## Crystals of three elements: minimum optical phonon frequency, volume per atom and maximum zone-centre phonon frequency without LO shift

The table lists minimum optical phonon frequency, volume per atom and maximum zone-centre phonon frequency without LO shift for 8 crystals of three elements, calculated with SevenNet-0 in SevenNet.

```
crystal,structure,min. optical phonon at Γ (cm⁻¹),volume per atom (Å³),"max. phonon at Γ, no LO shift (cm⁻¹)"
SiSn3O8,Cmmm,116.8,11.35,760
YMoSi,P4/nmm,99.6,19.56,269
Si3Ge4Sn,I-42m,85.5,23.39,335
NbCo4Mo,F-43m,74.0,12.48,357
MgHf2Nb,Pmm2,32.1,21.04,253
La3ScO6,P3m1,-36.0,15.31,610
LaFeS3,cubic perovskite,-73.4,18.42,324
TiSnH6,Fm-3m,-147.5,12.67,2126
```

TiSnH6 has the highest maximum zone-centre phonon frequency without LO shift in the table, 2126 cm⁻¹, and MgHf2Nb the lowest, 253 cm⁻¹. The volume per atom and the maximum zone-centre phonon frequency without LO shift tend to move in opposite directions across the table. Compare Si3Ge4Sn with YMoSi: volume per atom 23.39 Å³ and 19.56 Å³, maximum zone-centre phonon frequency without LO shift 335 cm⁻¹ and 269 cm⁻¹. Here the larger volume per atom comes with the higher maximum zone-centre phonon frequency without LO shift. The table lists imaginary phonon frequencies as negative numbers. Any such entry means the structure is not stable in this form.